**Results for crystals that contain germanium: density, mean nearest-neighbour distance and minimum direct gap**

For 12 crystals that contain germanium, I calculated the density, mean nearest-neighbour distance and minimum direct gap with PBE in VASP, and the results are in the table below.

| crystal | structure | density (g/cm³) | mean nearest-neighbour distance (Å) | minimum direct gap (eV) |
|---|---|---|---|---|
| Mg4SiGe | R-3m | 2.5 | 2.7588 | 0.9 |
| Si3Ge | Pmma | 3.1 | 2.3857 | 0.6 |
| Si3Ge | P-4m2 | 3.1 | 2.3857 | 0.7 |
| SiGe4 | Imma | 4.5 | 2.4635 | 0.2 |
| Si3GeO8 | Immm | 4.7 | 1.7889 | 3.5 |
| K2Au2GeSe4 | Fddd | 5.3 | 2.6601 | 1.3 |
| SiGe3O8 | P2 | 5.7 | 1.8410 | 2.2 |
| InGe2SbTe5 | Cm | 5.7 | 2.8178 | 0.4 |
| YTaGe2O6 | Fm-3m | 5.9 | 2.1913 | 1.3 |
| SiGeSn2O8 | C2/m | 6.0 | 1.8795 | 1.1 |
| ZrHfGe2O8 | Pmmm | 6.5 | 1.9886 | 0.9 |
| GePbO2 | Cmc2_1 | 7.4 | 1.9901 | 1.9 |

Crystals with a larger minimum direct gap mostly have a smaller mean nearest-neighbour distance, though not in every case. K2Au2GeSe4 and ZrHfGe2O8 go the other way. The minimum direct gap is 1.3 eV for K2Au2GeSe4 and 0.9 eV for ZrHfGe2O8, so larger for K2Au2GeSe4, but the mean nearest-neighbour distance of K2Au2GeSe4 is larger, 2.6601 Å against 1.9886 Å. Looking at minimum direct gap, Si3GeO8 comes out highest at 3.5 eV and SiGe4 lowest at 0.2 eV.